Minimum direct gap, ionisation energy and electron affinity for a set of films with (100) faces

The table lists minimum direct gap, ionisation energy and electron affinity for 14 films with (100) faces, calculated with LAK in VASP. The calculations use structures relaxed previously with PBEsol.

\begin{tabular}{lrrrrr}
\hline
crystal & crystal structure & film & minimum direct gap (eV) & ionisation energy (eV) & electron affinity (eV) \\
\hline
RbTlO(100) & P4/nmm & 12.7 Å & 1.25 & 3.655 & 2.9 \\
Mg4ZnO5(100) & – & 9 Å, Mg at the surface & 0.34 & 4.499 & 4.2 \\
In3Sb2As(100) & I-4m2 & 9.1 Å & 1.00 & 4.781 & 3.8 \\
MgPbO2(100) & P4/nmm & 6.0 Å & 1.92 & 4.793 & 2.9 \\
Zn5TeSeS3(100) & Imm2 & 7.9 Å & 2.10 & 5.311 & 3.2 \\
AlIn2P3(100) & I-4m2 & 8.1 Å & 2.27 & 5.728 & 3.9 \\
NaNO2(100) & Imm2 & 8.9 Å & 2.88 & 5.774 & 3.0 \\
Ag2GeS3(100) & Cmc2\_1 & 5.8 Å & 2.09 & 5.898 & 3.8 \\
ZrO2(100) & P4\_2/nmc & 7.2 Å & 4.12 & 6.218 & 2.1 \\
Al2O3(100) & – & 12 Å, Al at the surface & 5.46 & 7.328 & 2.0 \\
ZrHfO4(100) & P2\_1 & 10.1 Å & 3.91 & 7.457 & 3.6 \\
TiO2(100) & P4\_2/mnm & 13.8 Å & 2.74 & 8.087 & 5.4 \\
GeO2(100) & rutile & 11.1 Å & 2.99 & 8.931 & 5.9 \\
SiO2(100) & rutile & 12.6 Å & 5.62 & 9.110 & 3.5 \\
\hline
\end{tabular}

No crystal in the table exceeds SiO2(100) in minimum direct gap (5.62 eV), and none falls below Mg4ZnO5(100) (0.34 eV). In this table, a higher ionisation energy usually comes with a larger minimum direct gap. Not every pair fits. Although the ionisation energy of TiO2(100) is higher than that of ZrO2(100) (8.087 eV, 6.218 eV), its minimum direct gap, 2.74 eV, is smaller than the 4.12 eV of ZrO2(100).